In the following table, 13 crystals of four elements are compared by their maximum zone-centre phonon frequency without LO shift and density. These values come from calculations with MACE-MPA-0 in MACE. The mean atomic mass in the table is not a result of the calculations. It follows directly from the formula of each crystal.

```
crystal,structure,"max. phonon at Γ, no LO shift (cm⁻¹)",mean atomic mass (u),density (g/cm³)
BaHf2PbS6,P4/mmm,393.7,89,6.050
TiCoPt2Si4,Pm,392.0,76,8.740
NbCr2WN2,P4/nmm,559.7,68,10.305
Al2NiAgRu,I4mm,290.1,64,7.455
Mn2Co2SiGe,P-6m2,356.4,55,7.600
InSnPS6,R3,367.2,51,3.964
Sr2NbSnO6,P4/mmm,596.0,48,5.790
ZrTiSn2O6,Pmm2,792.1,47,5.223
KLi2AuO2,Imm2,724.5,47,4.805
Nb2VCN2,I4mm,551.2,46,7.268
CdCu2SiO4,Ama2,872.8,41,5.465
CaZrSO2,P4/mmm,471.1,39,3.663
Y3Sc2AlN6,Cm,612.9,39,5.036
```

Looking at the density, the two ends of the range are NbCr2WN2 with 10.305 g/cm³ and CaZrSO2 with 3.663 g/cm³. When the crystals are compared, those with a higher mean atomic mass usually also show a higher density, though there may be exceptions. InSnPS6 departs from this tendency: its mean atomic mass is higher than that of Nb2VCN2 (51 u against 46 u), yet its density is lower (3.964 g/cm³ against 7.268 g/cm³). It may seem surprising that InSnPS6 is less dense than Nb2VCN2 while having the heavier atoms. The explanation is the volume per atom, which is 21.3 Å³ for InSnPS6 and 10.5 Å³ for Nb2VCN2. Density is the mean atomic mass divided by this volume, and the larger volume outweighs the higher mass. Likewise, BaHf2PbS6 does not follow the pattern when it is compared with Mn2Co2SiGe. With 89 u for BaHf2PbS6 and 55 u for Mn2Co2SiGe, BaHf2PbS6 has the higher mean atomic mass, but its density is lower (6.050 g/cm³ against 7.600 g/cm³). The heavier atoms of BaHf2PbS6 would on their own raise the density, but they take up more room, at 24.5 Å³ per atom against 12.0 Å³ for Mn2Co2SiGe. As density is the mean atomic mass divided by the volume per atom, this is why BaHf2PbS6 ends up the less dense of the two. A mean density of 4.559 g/cm³ is found for the 3 crystals that contain sulfur, while the other crystals have a mean of 6.769 g/cm³.